## Crystals with the wurtzite structure: lattice parameter c and Poisson's ratio

Calculated values of lattice parameter c and Poisson's ratio are given below for 10 crystals with the wurtzite structure. All were obtained with GFN1-xTB using tblite.

| crystal | c (Å) | Poisson's ratio |
|---|---|---|
| BN | 4.208 | 0.1450 |
| GeC | 5.396 | 0.2220 |
| BeSe | 5.980 | 0.1898 |
| CuCl | 6.403 | 0.4029 |
| SiGe | 6.648 | 0.2845 |
| GaAs | 6.714 | 0.2714 |
| InP | 6.973 | 0.3321 |
| SiSn | 7.061 | 0.3417 |
| InAs | 7.076 | 0.3782 |
| GeSn | 7.079 | 0.3357 |

Crystals with a higher Poisson's ratio tend to have a larger lattice parameter c as well. This tendency is not followed by CuCl and InP. Although CuCl has the higher Poisson's ratio (0.4029 against 0.3321), its lattice parameter c is smaller (6.403 Å against 6.973 Å). Of all entries, the Poisson's ratio is highest for CuCl (0.4029) and lowest for BN (0.1450).